For 13 crystals that contain silicon, I give the density of states near the Fermi level, density and volume per atom below. These are calculated values, obtained with PBEsol as implemented in Quantum ESPRESSO. Mean atomic masses come from the chemical formulas and are not part of the computed results.

| crystal | structure | DOS within 0.2 eV of the Fermi level (states/eV per atom) | density (g/cm³) | volume per atom (Å³) | mean atomic mass (u) |
|---|---|---|---|---|---|
| TiNi2IrSi4 | Pm | 0.3 | 7.69 | 12.69 | 58.73 |
| ZrHfSi2 | P2_1/m | 0.2 | 7.96 | 17.00 | 81.47 |
| Ti2Ta2Si3Ge | Pmm2 | 0.5 | 8.36 | 15.26 | 76.81 |
| PtIrSiGe | Pmn2_1 | 0.1 | 13.49 | 15.02 | 122.00 |
| CoRuSi4 | P4/mmm | 0.4 | 5.57 | 13.54 | 45.39 |
| NiPdSi2 | P2_1 | 0.3 | 7.27 | 12.64 | 55.32 |
| CoPdSi4 | P4/mmm | 0.2 | 5.50 | 13.96 | 46.28 |
| CoSi | NiAs type | 0.5 | 6.01 | 12.02 | 43.51 |
| TiVSi4 | Amm2 | 0.5 | 4.40 | 13.29 | 35.19 |
| LaNiSi2 | Cmcm | 0.4 | 6.02 | 17.51 | 63.44 |
| Ti2V2Si3Ge | Pmm2 | 0.6 | 5.36 | 13.72 | 44.31 |
| TiMoSiC | P6_3mc | 0.4 | 6.12 | 12.48 | 45.98 |
| TiCo2IrSi4 | Pm | 0.7 | 7.94 | 12.29 | 58.79 |

On the whole, the density follows the mean atomic mass: a higher mean atomic mass mostly comes with a higher density. Compare CoPdSi4 with CoSi: CoPdSi4 has the higher mean atomic mass (46.28 u versus 43.51 u), but a density (5.50 g/cm³) that is lower than that of CoSi (6.01 g/cm³).

CoPdSi4 is the less dense crystal despite its heavier atoms. The reason is its volume per atom, 13.96 Å³ compared with 12.02 Å³ for CoSi, which more than offsets the extra mass. Of all entries, PtIrSiGe shows the highest density, 13.49 g/cm³. At the other end is TiVSi4, with 4.40 g/cm³.